For 8 crystals of space group Pm-3m we compute the density, lattice parameter a, band gap and effective hole mass with LAK, using VASP 6.6.1, and collect the results in the table below.

| crystal | density (g/cm³) | a (Å) | band gap (eV) | hole mass (mₑ) |
|---|---|---|---|---|
| K4I3Cl | 2.884 | 6.908 | 4.616 | 1.107 |
| K4ICl3 | 2.357 | 6.500 | 5.054 | 1.327 |
| Sr3AsBr3 | 3.857 | 6.288 | 1.956 | 0.446 |
| Sr4Se3S | 4.185 | 6.264 | 2.933 | 0.525 |
| Sr4SeS3 | 3.767 | 6.142 | 3.072 | 0.574 |
| Li4I3Br | 3.782 | 5.986 | 5.077 | 0.819 |
| Mg4SeO3 | 3.691 | 4.655 | 4.243 | 0.733 |
| Al4PN3 | 3.623 | 4.361 | 1.356 | 0.446 |

As a rule, though not without exception, the crystals with the larger band gap also show the larger effective hole mass. Compare Li4I3Br with K4I3Cl. The band gap of Li4I3Br is larger (5.077 eV against 4.616 eV), while its effective hole mass is smaller (0.819 mₑ against 1.107 mₑ). The band gap hardly separates K4ICl3 from Li4I3Br (5.054 eV against 5.077 eV), but the effective hole mass does: 1.327 mₑ for K4ICl3, 0.819 mₑ for Li4I3Br. The 3 crystals that contain iodine have a mean effective hole mass of 1.084 mₑ, the others one of 0.545 mₑ.